### Crystals of space group P4mm: elastic constant C44, maximum zone-centre phonon frequency without LO shift and formation energy

Listed below are the elastic constant C44, maximum zone-centre phonon frequency without LO shift and formation energy of 10 crystals of space group P4mm. All values were calculated with SevenNet-0 using SevenNet.

| crystal | C44 (GPa) | max. phonon at Γ, no LO shift (cm⁻¹) | formation energy (eV/atom) |
|---|---|---|---|
| EuZrS2F2 | 44.78 | 348.0 | -2.5417 |
| HfTi2MoN4 | 46.07 | 556.2 | -1.3666 |
| CoNiSiGe | 51.89 | 390.0 | -0.3296 |
| Co2Ni3Cu3 | 64.98 | 254.1 | 0.0527 |
| TiAlCoIr | 72.29 | 351.4 | -0.7707 |
| Mn2Fe3Ni4Pd | 76.63 | 338.5 | 0.0433 |
| Ni3Pd2Pt3 | 87.76 | 225.2 | 0.0490 |
| MnFeNi9Pt | 88.19 | 271.6 | -0.0439 |
| FeCo2Pd | 94.94 | 285.5 | 0.0640 |
| Co3Ni3Mo2 | 98.67 | 251.7 | -0.1288 |

A tendency is seen for the maximum zone-centre phonon frequency without LO shift to be lower in crystals whose elastic constant C44 is higher. This does not hold for CoNiSiGe and EuZrS2F2. The elastic constant C44 of CoNiSiGe is higher, 51.89 GPa against 44.78 GPa, while its maximum zone-centre phonon frequency without LO shift is higher, 390.0 cm⁻¹ against 348.0 cm⁻¹.

Whether all of these crystals can be made is not shown by calculations of this kind. Some of them exist only on paper.